Calculated formation energy, maximum zone-centre phonon frequency without LO shift, minimum optical phonon frequency and mean nearest-neighbour distance for crystals of space group R3m

The table below lists the formation energy, maximum zone-centre phonon frequency without LO shift, minimum optical phonon frequency and mean nearest-neighbour distance of 9 crystals of space group R3m. All values were calculated with PBEsol in SIESTA 5.4.2.

| crystal | formation energy (eV/atom) | max. phonon at Γ, no LO shift (cm⁻¹) | min. optical phonon at Γ (cm⁻¹) | mean nearest-neighbour distance (Å) |
|---|---|---|---|---|
| In2SbAs | -0.1182 | 208 | 35.76 | 2.696 |
| SiGeSn2 | 0.1690 | 326 | 43.93 | 2.624 |
| CuSnSb2 | 0.2318 | 211 | 35.05 | 2.621 |
| SrCaNCl | -1.7950 | 417 | 115.86 | 2.607 |
| GaInAs2 | -0.2468 | 250 | 48.00 | 2.518 |
| Al2SbP | -0.2676 | 418 | 71.14 | 2.460 |
| SiGe3 | 0.0129 | 394 | 61.02 | 2.430 |
| Ga2AsP | -0.3510 | 352 | 69.20 | 2.394 |
| InBN2 | -0.1473 | 1155 | 173.51 | 1.713 |

The mean nearest-neighbour distance and the minimum optical phonon frequency tend to move in opposite directions, so a larger mean nearest-neighbour distance usually comes with a lower minimum optical phonon frequency. SrCaNCl and SiGe3 go against this tendency. SrCaNCl has the larger mean nearest-neighbour distance of the two (2.607 Å against 2.430 Å), but its minimum optical phonon frequency (115.86 cm⁻¹) is higher than that of SiGe3 (61.02 cm⁻¹).

CuSnSb2 and SrCaNCl have nearly the same mean nearest-neighbour distance (2.621 Å and 2.607 Å), but their minimum optical phonon frequency is clearly different, 35.05 cm⁻¹ for CuSnSb2 and 115.86 cm⁻¹ for SrCaNCl. Looking at the mean nearest-neighbour distance, the two ends of the range are In2SbAs with 2.696 Å and InBN2 with 1.713 Å.